For this exercise we calculated the electron affinity and minimum direct gap of 11 films that contain caesium with LDA, using GPAW 26.7.0, and collected the results in the table.

| crystal | crystal structure | film | electron affinity (eV) | minimum direct gap (eV) |
|---|---|---|---|---|
| CsAg2Cl3(110) | – | 8 Å, Ag at the surface | 6.73 | 0.518 |
| Cs2TeCl6(111) | Fm-3m | 11.6 Å | 3.69 | 2.581 |
| Cs2ICl(11-20) | R-3m | 10.0 Å | 1.68 | 3.598 |
| Cs2SnCl6(111) | Fm-3m | 17.3 Å | 4.45 | 2.484 |
| CsICl2(11-20) | R-3m | 15.0 Å | 3.91 | 2.182 |
| CsAgGeCl6(111) | – | 11 Å, Ag at the surface | 6.01 | 1.385 |
| CsTl2Cl3(110) | – | 8 Å, Tl at the surface | 4.18 | 2.566 |
| CsSc3Au2Te6(110) | C2/m | 4.0 Å | 4.40 | 0.807 |
| CsCl(110) | CsCl type | 8.4 Å | 1.22 | 4.418 |
| CsPbBr3(100) | I4/mcm | 11.9 Å | 3.85 | 2.054 |
| Cs2GeCl6(111) | Fm-3m | 5.7 Å | 4.41 | 2.308 |

The minimum direct gap is largest for CsCl(110), at 4.418 eV, and smallest for CsAg2Cl3(110), at 0.518 eV. Compare the minimum direct gap with the electron affinity: where the first is larger, the second is usually smaller. A counterexample is found in Cs2SnCl6(111) and CsPbBr3(100): 2.484 eV against 2.054 eV in minimum direct gap, so Cs2SnCl6(111) has the larger minimum direct gap, but 4.45 eV against 3.85 eV in electron affinity, so its electron affinity is larger.